For 8 crystals of space group P2/c that contain oxygen, the minimum direct gaps were calculated with LDA using GPAW 26.7.0. The results are tabulated below. Before these runs, the structures had been relaxed using PBEsol. Unlike the other columns, the mean atomic mass followed directly from the formula.

```
crystal,minimum direct gap (eV),mean atomic mass (u)
TaInO4,3.735,60.0
HfGeO4,3.548,52.5
TaGaO4,3.531,52.4
ZnWO4,2.799,52.2
HfTiO4,2.852,48.4
ScTaO4,4.024,48.3
MgWO4,3.356,45.4
TaAlO4,3.803,45.3
```

Comparing the mean atomic mass with the minimum direct gap gave no clear pattern for this set. Averaged over the 4 crystals that contain tantalum, the minimum direct gap was 3.773 eV, against 3.139 eV for the rest. The minimum direct gap did not follow a single direction down the group: TaAlO4 3.803 eV, TaGaO4 3.531 eV, TaInO4 3.735 eV.